The table below lists the Young's modulus and elastic constant C12 of 8 crystals of space group P-3m1, calculated with PBE+D3(BJ) in GPAW. Mean atomic masses are listed for reference. They follow from the formulas rather than from the calculations.

```
crystal  mean atomic mass (u)  Young's modulus (GPa)  C12 (GPa)
Al2S3                   30.03                  65.91       48.3
ZrSeS                   67.42                  65.40       22.1
TaSnSe4                102.59                  64.37       30.8
BiTe                   168.29                  61.59       18.7
Ga2S3                   47.13                  57.47       52.2
In2S3                   65.16                  52.15       39.1
Sb2S3                   67.94                  48.49       30.8
GaInS2                  62.17                  47.06       27.1
```

As a rule, though with exceptions, a crystal whose elastic constant C12 is higher has a lower mean atomic mass. Not every pair follows it, however. For TaSnSe4 the elastic constant C12 is 30.8 GPa and for ZrSeS it is 22.1 GPa, so TaSnSe4 has the higher elastic constant C12, but its mean atomic mass of 102.59 u is higher than the 67.42 u found for ZrSeS.